### Computed values of work function, density of states near the Fermi level and mean nearest-neighbour distance for films that contain molybdenum

Calculations with r2SCAN in the unnamed plane-wave code yield the work function, density of states near the Fermi level and mean nearest-neighbour distance of 8 films that contain molybdenum, which the table collects.

| crystal | crystal structure | film | work function (eV) | DOS within 0.2 eV of the Fermi level (states/eV per atom) | mean nearest-neighbour distance (Å) |
|---|---|---|---|---|---|
| MoSiC2(11-20) | P3m1 | 9.3 Å | 4.55 | 0.344 | 1.892 |
| TiMoN2(10-10) | – | 7 Å, N at the surface | 4.31 | 0.555 | 2.063 |
| WMo2C3(11-20) | P-6m2 | 5.8 Å | 4.41 | 0.527 | 2.088 |
| MoP(10-10) | NiAs type | 14.0 Å | 4.85 | 0.468 | 2.403 |
| VMo3Si2Ge2(100) | – | 10 Å, V at the surface | 4.17 | 0.730 | 2.487 |
| W2Mo9(111) | – | 10 Å, W at the surface | 4.22 | 0.626 | 2.584 |
| Nb2Mo3(100) | C2/m | 13.0 Å | 4.00 | 0.710 | 2.639 |
| TaW2Mo(001) | – | 9 Å, Ta at the surface | 4.81 | 0.658 | 2.685 |

On the whole, a larger work function goes with a lower density of states near the Fermi level. The tendency does not hold for TaW2Mo(001) and TiMoN2(10-10). Although TaW2Mo(001) has a larger work function (4.81 eV, compared with 4.31 eV), its density of states near the Fermi level is higher: 0.658 states/eV per atom against 0.555 states/eV per atom. No crystal here exceeds MoP(10-10) in work function, and none falls below Nb2Mo3(100).